For 17 point defects in crystals that contain cadmium, the maximum shift of a host atom, outward shift of the neighbours and maximum gap near the Fermi level were calculated with PBE, using the unnamed code. The results are given in the following table.

\begin{tabular}{lrrrrr}
\hline
crystal & crystal structure & defect & max. shift of a host atom (Å) & mean outward shift of neighbours (Å) & max. gap near the Fermi level (eV) \\
\hline
Zn4Cd2Te3S3 & Cm & Cd vacancy (next to 2 S and 2 Te), cell of 35 atoms & 1.0 & -0.371 & 0.595 \\
CdHgTeS & P-4m2 & Te vacancy (next to 4 Hg), cell of 31 atoms & 2.7 & -0.347 & 0.440 \\
MgCd2Te2S & I-4m2 & Cd vacancy, cell of 29 atoms & 0.8 & -0.327 & 0.905 \\
Cd2SeS & P3m1 & Se vacancy, cell of 35 atoms & 0.7 & -0.265 & 1.228 \\
Cd2Hg2SeS3 & R3m & Se vacancy, cell of 31 atoms & 1.8 & -0.253 & 0.470 \\
Cd5SeS4 & R3m & S vacancy (site 1 of 4), cell of 29 atoms & 0.6 & -0.244 & 0.986 \\
Cd4SeS3 & P3m1 & S vacancy (site 1 of 3), cell of 31 atoms & 0.8 & -0.201 & 1.266 \\
Zn3CdO4 & P3m1 & Zn-on-Cd antisite (site 2 of 2), cell of 48 atoms & 0.2 & -0.185 & 0.233 \\
Zn3CdTe2SeS & Cm & Se-on-Te antisite, cell of 32 atoms & 0.1 & -0.130 & 0.637 \\
Mg2Cd2TeSe3 & P3m1 & Cd vacancy (next to 4 Se), cell of 31 atoms & 0.3 & -0.113 & 1.166 \\
CdPb5Te6 & C2/m & Te-on-Pb antisite (site 2 of 3), cell of 24 atoms & 0.7 & 0.021 & 0.600 \\
ZnCdSeS & P3m1 & S vacancy, cell of 35 atoms & 0.9 & 0.045 & 1.130 \\
MgCdSe2 & R3m & Se-on-Mg antisite, cell of 28 atoms & 0.2 & 0.109 & 0.984 \\
BaCdPF & P4/nmm & F vacancy, cell of 31 atoms & 0.1 & 0.125 & 0.867 \\
Zn3Cd3TeSe3S2 & P31m & Te-on-Se antisite, cell of 36 atoms & 0.2 & 0.128 & 0.903 \\
Zn2CdSe3 & P3m1 & Cd-on-Zn antisite (site 4 of 4), cell of 48 atoms & 0.1 & 0.135 & 0.725 \\
CdCu2GeTe4 & C2 & Te vacancy (site 1 of 2), +0.75\% biaxial strain in the (110) plane, cell of 31 atoms & 0.7 & 0.380 & 0.381 \\
\hline
\end{tabular}

The largest maximum gap near the Fermi level in the table is that of the S vacancy in Cd4SeS3, at 1.266 eV, and the smallest is that of the Zn-on-Cd antisite in Zn3CdO4, at 0.233 eV. A plot of the maximum shift of a host atom against the maximum gap near the Fermi level for these crystals would show no clear trend. Of the crystals listed, 10 contain selenium. Their mean maximum gap near the Fermi level is 0.950 eV, while that of the others is 0.574 eV.